Calculation record: mean nearest-neighbour distance and surface energy of films that contain niobium

For 9 films that contain niobium, the mean nearest-neighbour distance and surface energy were calculated with MACE-MPA-0, using MACE 0.3.16, and are listed below.

| crystal | crystal structure | film | mean nearest-neighbour distance (Å) | surface energy (J/m²) |
|---|---|---|---|---|
| TiNbB2(010) | Amm2 | 4.9 Å | 2.06 | 3.27 |
| TaNbW3(110) | I4mm | 9.1 Å | 2.71 | 2.90 |
| Ti4NbRu5(101) | P4/m | 11.2 Å | 2.57 | 2.55 |
| Nb3VN4(11-20) | P-6m2 | 7.3 Å | 2.08 | 2.10 |
| NbP(110) | I4_1md | 5.9 Å | 2.46 | 1.88 |
| HfNbCN(11-20) | P-6m2 | 3.7 Å | 2.09 | 1.85 |
| Na2TaNbO6(11-20) | R-3 | 11.0 Å | 1.98 | 0.87 |
| TiNbO4(100) | P-42_1m | 4.8 Å | 1.88 | 0.77 |
| Ta2NbO6(10-10) | P-3m1 | 9.4 Å | 1.99 | 0.60 |

TiNbB2(010) shows the highest surface energy in the table, 3.27 J/m². The lowest surface energy, 0.60 J/m², belongs to Ta2NbO6(10-10). Ordering the crystals by surface energy shows that the mean nearest-neighbour distance is generally larger where the surface energy is higher. Compared with NbP(110), TiNbB2(010) has a higher surface energy (3.27 J/m² against 1.88 J/m²) but a mean nearest-neighbour distance that is smaller (2.06 Å against 2.46 Å). This pair runs against the tendency. The mean surface energy is 0.75 J/m² among the 3 crystals that contain oxygen and 2.42 J/m² among the others.